## Debye temperature, formation energy and density of crystals that contain zinc

Listed here are 12 crystals that contain zinc together with their Debye temperature, formation energy and density. The values were computed with MACE-MPA-0 in MACE.

| crystal | structure | elastic Debye temperature (K) | formation energy (eV/atom) | density (g/cm³) |
|---|---|---|---|---|
| ZnCu2PbTe4 | Aem2 | 125.0 | -0.19 | 6.13 |
| Zn2AgAu | P4/mmm | 173.1 | -0.14 | 11.25 |
| ZnCdSn2As4 | I-4 | 208.0 | -0.16 | 5.34 |
| Zn2CdHgS4 | P3m1 | 234.6 | -0.57 | 5.09 |
| Ba4ZnCu2HgO8 | I4/mmm | 253.8 | -1.81 | 6.01 |
| Zn3TeO2 | Cmc2_1 | 280.1 | -1.06 | 6.02 |
| Li2ZnSnS4 | I-42m | 302.9 | -0.90 | 3.13 |
| ZnCd3O4 | Pm-3m | 357.9 | -1.16 | 7.54 |
| Zn2GePbO6 | R3 | 438.8 | -1.41 | 7.39 |
| Mg2Zn3O5 | Imm2 | 461.9 | -2.04 | 4.37 |
| ZnAlGa3CdO8 | R3m | 498.6 | -2.05 | 5.80 |
| MgZn2CdSi2O8 | C2/m | 543.5 | -2.19 | 5.06 |

A higher Debye temperature mostly goes together with a lower formation energy in this table. One departure from this concerns Li2ZnSnS4 and Ba4ZnCu2HgO8. Although the Debye temperature of Li2ZnSnS4 is higher, at 302.9 K against 253.8 K, its formation energy is higher, at -0.90 eV/atom against -1.81 eV/atom. The 7 crystals that contain oxygen have a mean Debye temperature of 404.9 K. The others have a mean of 208.7 K.